**Survey of formation energy, mean nearest-neighbour distance and density across crystals of four elements**

The table below lists the formation energy, mean nearest-neighbour distance and density of 12 crystals of four elements, calculated with MACE-MPA-0 in MACE. The mean atomic mass is determined by the formula of each crystal and is therefore independent of the calculations.

| crystal | mean atomic mass (u) | formation energy (eV/atom) | mean nearest-neighbour distance (Å) | density (g/cm³) |
|---|---|---|---|---|
| Hf2TiC2O (I4/mmm) | 74.14 | -1.56 | 2.1694 | 10.59 |
| Co2PdPtGe4 (Pm) | 88.74 | -0.36 | 2.3985 | 9.87 |
| HfAl2SnO6 (P4/mmm) | 44.72 | -2.60 | 1.9952 | 7.17 |
| ZnIn2SnO6 (P-6m2) | 50.97 | -1.56 | 2.0688 | 6.42 |
| Al3Ga2In3N8 (Pm) | 42.31 | -0.61 | 1.9513 | 5.53 |
| Ti4VCN4 (Immm) | 31.04 | -1.52 | 2.0926 | 5.47 |
| MgMnTeSe (Cm) | 71.45 | -0.62 | 2.8033 | 5.11 |
| ZnCd3Se2S2 (Cm) | 78.08 | -0.66 | 2.5046 | 4.88 |
| Mg2HgSe2S (Imm2) | 73.20 | -0.91 | 2.5654 | 4.48 |
| AlGa2As2P (Imm2) | 57.87 | -0.44 | 2.4112 | 4.26 |
| ZnAlGaO4 (I-4) | 32.30 | -2.25 | 1.8319 | 4.14 |
| Al2Ga3InP6 (C2) | 46.98 | -0.45 | 2.3988 | 3.58 |

Of all entries, MgMnTeSe has the largest mean nearest-neighbour distance and ZnAlGaO4 the smallest mean nearest-neighbour distance, at 2.8033 Å and 1.8319 Å respectively. In the majority of cases, the crystals of higher mean atomic mass are also those of larger mean nearest-neighbour distance. An exception is Co2PdPtGe4. Its mean atomic mass (88.74 u) is higher than that of MgMnTeSe (71.45 u), yet its mean nearest-neighbour distance, 2.3985 Å, is smaller than the 2.8033 Å of MgMnTeSe. A further exception concerns Hf2TiC2O and AlGa2As2P: Hf2TiC2O has the higher mean atomic mass (74.14 u against 57.87 u), yet its mean nearest-neighbour distance is smaller than that of AlGa2As2P (2.1694 Å against 2.4112 Å).